Results for point defects in crystals that contain platinum: substitution energy and density of states near the Fermi level

Each row of the table is one of 9 point defects in crystals that contain platinum. The columns hold substitution energy and density of states near the Fermi level, and these were computed in VASP with PBE.

| crystal | crystal structure | defect | substitution energy (eV) | DOS within 0.4 eV of the Fermi level (states/eV per atom) |
|---|---|---|---|---|
| LiPt7 | Fm-3m | Ag-doped, cell of 32 atoms | 0.520 | 1.0 |
| PdPtSi2 | P4mm | As-doped, cell of 32 atoms | 1.110 | 0.3 |
| Li2Ga4PtRh | R-3m | In-doped, +2% biaxial strain in the (0001) plane, cell of 32 atoms | 0.342 | 0.3 |
| Ni2PdPtSi4 | Pm | Au-doped, cell of 32 atoms | 1.900 | 0.3 |
| PtIr3 | Cmmm | Au-doped, cell of 32 atoms | 1.045 | 1.2 |
| Y2ZnPt | P4/mmm | Al-doped, cell of 32 atoms | -0.085 | 0.6 |
| Pt3IrSi4 | Pm | Zn-doped, cell of 32 atoms | 0.323 | 0.2 |
| PtIr7 | C2/m | Ga-doped, cell of 32 atoms | -0.806 | 1.0 |
| SrPt2 | cubic Laves | Au-doped, cell of 24 atoms | 0.410 | 0.6 |

The substitution energy and the density of states near the Fermi level show no clear relation in this table. The substitution energy is highest for Au-doped Ni2PdPtSi4 (1.900 eV) and lowest for Ga-doped PtIr7 (-0.806 eV). The 3 crystals that contain silicon have a mean substitution energy of 1.111 eV. For the rest, the mean is 0.238 eV. The defects are neutral. Their energies are for atoms exchanged with the pure elements.